### Overview of the calculated density and volume per atom of crystals of space group R3m

Listed below are the density and volume per atom of 13 crystals of space group R3m, as calculated with r2SCAN using VASP. The mean atomic mass is given for reference and is derived from the chemical formula alone.

| crystal | mean atomic mass (u) | density (g/cm³) | volume per atom (Å³) |
|---|---|---|---|
| TiTaNb2Co8 | 73.84 | 10.0 | 12.24 |
| BiSb | 165.37 | 8.0 | 34.14 |
| AgAsSe2 | 85.18 | 6.5 | 21.75 |
| SrSnO2 | 59.58 | 5.3 | 18.67 |
| Al2In3Sb3As2 | 91.35 | 5.0 | 30.08 |
| ScB4As5 | 46.28 | 4.9 | 15.59 |
| AlAgSe2 | 73.20 | 4.8 | 25.06 |
| Si2Ge7Sn | 68.33 | 4.8 | 23.41 |
| MgZnTe2 | 86.22 | 4.6 | 31.07 |
| MgCuO2 | 29.96 | 4.3 | 11.53 |
| Y2CdP2Br2 | 73.14 | 4.1 | 29.44 |
| AlGa3InP5 | 50.58 | 3.9 | 21.33 |
| Cs3RbLi2In2Cl12 | 57.66 | 3.4 | 27.83 |

Where the volume per atom is larger, the mean atomic mass is mostly higher too. An exception to this trend is Cs3RbLi2In2Cl12: its volume per atom is larger than that of TiTaNb2Co8 (27.83 Å³ vs 12.24 Å³), yet its mean atomic mass is lower (57.66 u vs 73.84 u). The volume per atom is largest for BiSb (34.14 Å³) and smallest for MgCuO2 (11.53 Å³).